### Volume per atom, density and formation energy for a set of crystals that contain nitrogen

The table below gives volume per atom, density and formation energy for 12 crystals that contain nitrogen, calculated with PBEsol using Quantum ESPRESSO 7.5. The mean atomic mass in the table is not a result of the calculations. It follows directly from the formula.

```json
[
  {"crystal": "YSc6N7 (R-3m)", "volume per atom (Å³)": 11.572, "mean atomic mass (u)": 33, "density (g/cm³)": 4.7, "formation energy (eV/atom)": -2.047},
  {"crystal": "Zr3Ti3C2N4 (Pmm2)", "volume per atom (Å³)": 10.864, "mean atomic mass (u)": 41, "density (g/cm³)": 6.3, "formation energy (eV/atom)": -1.588},
  {"crystal": "Zr2CN (P-6m2)", "volume per atom (Å³)": 12.274, "mean atomic mass (u)": 52, "density (g/cm³)": 7.1, "formation energy (eV/atom)": -1.326},
  {"crystal": "Ta3NbV2N6 (P321)", "volume per atom (Å³)": 10.519, "mean atomic mass (u)": 68, "density (g/cm³)": 10.8, "formation energy (eV/atom)": -1.287},
  {"crystal": "Nb4VRuN6 (P3m1)", "volume per atom (Å³)": 10.033, "mean atomic mass (u)": 51, "density (g/cm³)": 8.4, "formation energy (eV/atom)": -0.898},
  {"crystal": "VMo2N3 (P-6m2)", "volume per atom (Å³)": 9.325, "mean atomic mass (u)": 47, "density (g/cm³)": 8.5, "formation energy (eV/atom)": -0.855},
  {"crystal": "YGa2InN4 (I-4)", "volume per atom (Å³)": 13.777, "mean atomic mass (u)": 50, "density (g/cm³)": 6.0, "formation energy (eV/atom)": -0.644},
  {"crystal": "Sc2AlGa3P5N (P31m)", "volume per atom (Å³)": 20.019, "mean atomic mass (u)": 41, "density (g/cm³)": 3.4, "formation energy (eV/atom)": -0.487},
  {"crystal": "CdSiN2 (P3m1)", "volume per atom (Å³)": 12.045, "mean atomic mass (u)": 42, "density (g/cm³)": 5.8, "formation energy (eV/atom)": -0.219},
  {"crystal": "AlGa2In9N12 (P31m)", "volume per atom (Å³)": 14.303, "mean atomic mass (u)": 57, "density (g/cm³)": 6.6, "formation energy (eV/atom)": -0.196},
  {"crystal": "In3AsPN (P3m1)", "volume per atom (Å³)": 22.658, "mean atomic mass (u)": 77, "density (g/cm³)": 5.7, "formation energy (eV/atom)": 0.032},
  {"crystal": "In2SbN (R3m)", "volume per atom (Å³)": 23.386, "mean atomic mass (u)": 91, "density (g/cm³)": 6.5, "formation energy (eV/atom)": 0.277}
]
```

As a rule, the formation energy is higher where the volume per atom is larger. This is a tendency, not a strict law. YSc6N7 and VMo2N3 are an example where the tendency fails: the volume per atom of YSc6N7 is larger (11.572 Å³ against 9.325 Å³), and still its formation energy, -2.047 eV/atom, is lower than the -0.855 eV/atom found for VMo2N3.